**Crystals of space group P-6m2 that contain arsenic: density of states near the Fermi level and lattice parameter a**

This table holds density of states near the Fermi level and lattice parameter a for 6 crystals of space group P-6m2 that contain arsenic. The values come from PBE calculations in SIESTA. Unlike the other columns, the mean atomic mass follows directly from the formula.

```
crystal    mean atomic mass (u)  DOS within 0.2 eV of the Fermi level (states/eV per atom)  a (Å)
Ni2SbAs                      79                                                        0.6  3.840
HfGaAs2F                     83                                                        0.1  3.952
Cd3BiAs2N                   101                                                        0.3  4.433
Mg4CuAs3                     48                                                        0.2  4.476
Zn4CuAs3                     69                                                        0.3  4.489
Cd4CuAs3                     92                                                        0.3  4.812
```

- The lattice parameter a ranges from 3.840 Å for Ni2SbAs to 4.812 Å for Cd4CuAs3.
- Knowing the lattice parameter a of a crystal in this table says little about its density of states near the Fermi level.
- Averaged over the 3 crystals that contain copper, the lattice parameter a is 4.592 Å. The remaining crystals average 4.075 Å.